Listed below are 9 crystals of three elements together with their transverse speed of sound, density and shear modulus. These values were obtained from calculations with EAM performed in LAMMPS.

```json
[
  {"crystal": "TaW12Mo", "structure": "P-1", "transverse speed of sound (km/s)": 2.832, "density (g/cm³)": 18.4, "shear modulus (GPa)": 147.82},
  {"crystal": "Fe2CoPt", "structure": "Cmcm", "transverse speed of sound (km/s)": 2.518, "density (g/cm³)": 13.1, "shear modulus (GPa)": 82.90},
  {"crystal": "ZrTaMo", "structure": "Cmmm", "transverse speed of sound (km/s)": 2.431, "density (g/cm³)": 11.1, "shear modulus (GPa)": 65.70},
  {"crystal": "Co2NiPt", "structure": "C2/m", "transverse speed of sound (km/s)": 2.085, "density (g/cm³)": 13.2, "shear modulus (GPa)": 57.21},
  {"crystal": "FeNi2Pt", "structure": "R-3m", "transverse speed of sound (km/s)": 2.013, "density (g/cm³)": 12.8, "shear modulus (GPa)": 51.85},
  {"crystal": "NiCu3Pt2", "structure": "Cm", "transverse speed of sound (km/s)": 1.853, "density (g/cm³)": 14.6, "shear modulus (GPa)": 50.27},
  {"crystal": "Fe2CoPd", "structure": "R3m", "transverse speed of sound (km/s)": 2.294, "density (g/cm³)": 9.2, "shear modulus (GPa)": 48.36},
  {"crystal": "Fe2CoPd", "structure": "Pmmm", "transverse speed of sound (km/s)": 2.169, "density (g/cm³)": 9.2, "shear modulus (GPa)": 43.42},
  {"crystal": "CoCu2Ag", "structure": "P2/m", "transverse speed of sound (km/s)": 1.846, "density (g/cm³)": 9.2, "shear modulus (GPa)": 31.23}
]
```

The highest transverse speed of sound in the table was found for TaW12Mo (2.832 km/s), the lowest for CoCu2Ag (1.846 km/s). A tendency was apparent for the transverse speed of sound to be higher in crystals whose shear modulus was higher. A comparison of Co2NiPt and Fe2CoPd (R3m) gave a contrary result: Co2NiPt had a higher shear modulus (57.21 GPa, against 48.36 GPa for Fe2CoPd (R3m)), but its transverse speed of sound was lower (2.085 km/s, against 2.294 km/s). A mean transverse speed of sound of 1.984 km/s was found for the 3 crystals that contain nickel, and one of 2.348 km/s for the rest.